Results for films that contain nickel: mean nearest-neighbour distance and surface energy

Below are 7 films that contain nickel with their mean nearest-neighbour distance and surface energy, each calculated with PET-OMat-S using UPET.

```
crystal       crystal structure    film  mean nearest-neighbour distance (Å)  surface energy (J/m²)
NiS(11-20)            NiAs type   3.4 Å                               2.2437                  0.139
NiPdGe2(110)               Pmm2   4.8 Å                               2.4525                  0.572
Ni2AsP(010)                C2/m   8.7 Å                               2.2495                  0.965
NiAg(11-20)             WC type   6.7 Å                               2.4977                  1.115
Ni5Ag2(100)                C2/m   5.1 Å                               2.4467                  1.513
Zr2NiPt(010)               Amm2  10.1 Å                               2.6667                  1.640
TaAl2Ni(100)              I-4m2   7.5 Å                               2.5204                  1.751
```

The mean nearest-neighbour distance and the surface energy mostly rise together: a larger mean nearest-neighbour distance usually comes with a higher surface energy. Compared with Ni2AsP(010), NiPdGe2(110) has a larger mean nearest-neighbour distance (2.4525 Å against 2.2495 Å) and still a surface energy that is lower (0.572 J/m² against 0.965 J/m²).